Calculated elastic constant C13, formation energy and shear modulus for crystals that contain aluminium

Let's start with the table. It holds the elastic constant C13, formation energy and shear modulus of 9 crystals that contain aluminium, all computed with WC in GPAW 26.7.0.

| crystal | structure | C13 (GPa) | formation energy (eV/atom) | shear modulus (GPa) |
|---|---|---|---|---|
| AlAs | wurtzite | 37 | −0.4504 | 38 |
| Al3As2P | P3m1 | 41 | −0.4977 | 41 |
| LaAlGa | P-6m2 | 42 | −0.5876 | 50 |
| Al3AsP2 | P3m1 | 44 | −0.5495 | 44 |
| Al2SbAs | P-4m2 | 47 | −0.2662 | 33 |
| Al3P2N | P3m1 | 60 | −0.5967 | 47 |
| Al3AsP2 | I-4m2 | 63 | −0.5506 | 44 |
| AlGaB2As4 | P-42m | 64 | −0.0014 | 63 |
| AlB2AsP2 | I-4m2 | 75 | −0.1819 | 88 |

The shear modulus spans from 33 GPa for Al2SbAs up to 88 GPa for AlB2AsP2. If you sort by shear modulus, the elastic constant C13 tends to climb along with it. It is a tendency, not a strict rule. LaAlGa and Al3AsP2 (I-4m2) go against the trend. LaAlGa has the higher shear modulus of the two (50 GPa versus 44 GPa), but its elastic constant C13 of 42 GPa is lower than the 63 GPa we get for Al3AsP2 (I-4m2). There is a further exception when you compare Al3As2P with Al2SbAs. The shear modulus of Al3As2P is higher (41 GPa versus 33 GPa). Its elastic constant C13 is nevertheless lower, 41 GPa against 47 GPa for Al2SbAs.